### Computed mean nearest-neighbour distance and effective electron mass for crystals that contain indium

The table below holds the mean nearest-neighbour distance and effective electron mass of 14 crystals that contain indium, obtained from revPBE calculations performed in SIESTA 5.4.2. The mean atomic mass requires no calculation, as the formula determines it.

| crystal | mean nearest-neighbour distance (Å) | mean atomic mass (u) | electron mass (mₑ) |
|---|---|---|---|
| ScInCu2O4 (P2/m) | 1.951 | 44 | 0.6 |
| In4TeSe2S (Cm) | 2.848 | 97 | 0.6 |
| Sc2InN3 (P-3m1) | 2.286 | 41 | 0.5 |
| InPN2O (Cm) | 1.751 | 38 | 0.4 |
| In2SiGeO7 (C2/m) | 1.805 | 40 | 0.3 |
| ScInN2 (P-4m2) | 2.147 | 47 | 0.3 |
| YZn2InSi2N6 (P1) | 1.882 | 40 | 0.3 |
| AlInO3 (Cm) | 1.935 | 38 | 0.2 |
| ZnInSiN3 (Cc) | 1.876 | 42 | 0.2 |
| ScInN2 (P3m1) | 2.143 | 47 | 0.2 |
| In2Ge2O7 (C2/m) | 1.871 | 44 | 0.2 |
| InBN2 (P3m1) | 1.730 | 38 | 0.2 |
| GaInO3 (R32) | 2.080 | 47 | 0.1 |
| Ga2InP3 (R3) | 2.446 | 58 | 0.1 |

- At the extremes of mean nearest-neighbour distance lie In4TeSe2S, with 2.848 Å, and InBN2, with 1.730 Å.
- In most cases, the mean atomic mass is higher where the mean nearest-neighbour distance is larger.
- Sc2InN3 departs from this trend: its mean nearest-neighbour distance of 2.286 Å exceeds the 2.080 Å of GaInO3, yet its mean atomic mass of 41 u is lower than the 47 u of GaInO3.